Calculated minimum direct gap, density and mean nearest-neighbour distance of crystals of three elements

The following table gives calculated minimum direct gap, density and mean nearest-neighbour distance for 13 crystals of three elements. The calculations used optB88-vdW as implemented in CP2K. The mean atomic mass is not a calculated result but follows directly from the chemical formula.

\begin{tabular}{lrrrrr}
\hline
crystal & structure & minimum direct gap (eV) & density (g/cm³) & mean nearest-neighbour distance (Å) & mean atomic mass (u) \\
\hline
BaClF & P4/nmm & 5.8 & 4.436 & 2.860 & 63.93 \\
Li2ClF & P3m1 & 5.1 & 1.847 & 2.009 & 17.08 \\
TiZnO3 & R-3 & 3.1 & 5.045 & 1.914 & 32.25 \\
K2PtH4 & I4/mmm & 2.6 & 3.684 & 1.995 & 39.62 \\
Al2SeS & P6\_3mc & 2.2 & 2.888 & 2.402 & 41.25 \\
CsCdCl3 & cubic perovskite & 2.1 & 3.930 & 2.868 & 70.33 \\
GaAlN2 & P4/mmm & 1.9 & 5.649 & 2.091 & 31.18 \\
BiSCl & Pnma & 1.8 & 5.705 & 2.775 & 92.16 \\
ScInN2 & R-3m & 1.3 & 6.335 & 2.293 & 46.95 \\
W2Te3Se & P3m1 & 0.7 & 8.954 & 2.705 & 138.24 \\
BaTiSe3 & P3m1 & 0.6 & 5.088 & 2.740 & 84.42 \\
W2Te3S & P3m1 & 0.4 & 8.844 & 2.658 & 130.42 \\
Bi2Te2Se & R-3m & 0.2 & 7.217 & 3.118 & 150.43 \\
\hline
\end{tabular}

In most pairs of crystals, the one whose mean atomic mass is higher also has the larger mean nearest-neighbour distance. W2Te3Se has a higher mean atomic mass than CsCdCl3 (138.24 u against 70.33 u), yet its mean nearest-neighbour distance is smaller, at 2.705 Å against 2.868 Å. The mean nearest-neighbour distance ranges from 1.914 Å for TiZnO3 to 3.118 Å for Bi2Te2Se.